The 8 crystals that contain copper in the table below were calculated with PET-MAD-S 1.6 in UPET, and for each we give the volume per atom, formation energy and transverse speed of sound.

| crystal | volume per atom (Å³) | formation energy (eV/atom) | transverse speed of sound (km/s) |
|---|---|---|---|
| NaCuICl (P4/mmm) | 23.947 | -1.02 | 1.865 |
| Ga2CuPS2 (I-4m2) | 19.222 | -0.65 | 2.970 |
| Li2AlCuN2 (Pmn2_1) | 9.337 | -0.58 | 4.407 |
| MgCu2SnTe4 (I-4) | 30.005 | -0.40 | 1.766 |
| Cu4I3Cl (Cm) | 25.244 | -0.35 | 1.603 |
| AlCu2Ag (Imm2) | 13.582 | -0.07 | 2.353 |
| CuAg2AsSe4 (Ama2) | 23.754 | -0.07 | 1.248 |
| Cu2PtRh (P4mm) | 13.116 | -0.03 | 2.513 |

- As a rule, though not a strict one, the transverse speed of sound decreases as the volume per atom increases.
- MgCu2SnTe4 and CuAg2AsSe4 run against this pattern. MgCu2SnTe4 has the larger volume per atom (30.005 Å³ vs. 23.754 Å³), and still its transverse speed of sound, 1.766 km/s, is higher than the 1.248 km/s found for CuAg2AsSe4.
- The transverse speed of sound is highest for Li2AlCuN2 (4.407 km/s) and lowest for CuAg2AsSe4 (1.248 km/s).